Calculated minimum direct gaps for crystals that contain arsenic

Using ABINIT with G0W0@LDA, we calculated the minimum direct gaps for 6 crystals that contain arsenic. The table shows what came out. Before these calculations, the structures were relaxed with a different method, r2SCAN. The column with the mean atomic mass needs no calculation, since the formula fixes it.

| crystal | structure | mean atomic mass (u) | minimum direct gap (eV) |
|---|---|---|---|
| Al2InAs3 | P3m1 | 66 | 1.16 |
| AlIn2AsP2 | P3m1 | 66 | 0.88 |
| GaAs | wurtzite | 72 | 0.92 |
| AlAs | zinc blende | 51 | 2.57 |
| BAs | zinc blende | 43 | 4.16 |
| AlAs | wurtzite | 51 | 2.28 |

BAs has the largest minimum direct gap here, 4.16 eV, while AlIn2AsP2 has the smallest minimum direct gap, 0.88 eV. As a rule of thumb for this table, the minimum direct gap is smaller in crystals whose mean atomic mass is higher. Not every pair fits. GaAs has a mean atomic mass of 72 u and AlIn2AsP2 one of 66 u, so the mean atomic mass of GaAs is higher, but the minimum direct gap of GaAs is larger: 0.92 eV, compared with 0.88 eV for AlIn2AsP2.